In the table below, 10 crystals that contain vanadium are listed together with their density of states near the Fermi level and volume per atom, which were calculated with PBEsol using VASP.

| crystal | DOS within 0.2 eV of the Fermi level (states/eV per atom) | volume per atom (Å³) |
|---|---|---|
| TaVW2 (P4/mmm) | 0.8 | 15.444 |
| TaVSi2As2 (P4mm) | 0.3 | 14.941 |
| VWSi3Ge (Amm2) | 0.3 | 13.390 |
| Li4VO4 (I-4) | 0.5 | 12.363 |
| NbVPC (P-6m2) | 0.4 | 12.067 |
| Ti2V2CN (I-4m2) | 0.6 | 11.724 |
| TaVH (Cm) | 0.6 | 11.029 |
| ZrVRuN3 (P-6) | 0.6 | 10.444 |
| Nb2VCN2 (I4/mmm) | 0.6 | 10.110 |
| VMoN2 (Pmm2) | 0.5 | 9.157 |

The density of states near the Fermi level and the volume per atom do not appear to be related in any clear way here. Averaged over the 4 crystals that contain nitrogen, the volume per atom is 10.359 Å³, and averaged over the others, 13.206 Å³. The smallest volume per atom is obtained for VMoN2, with 9.157 Å³, and the largest for TaVW2, with 15.444 Å³.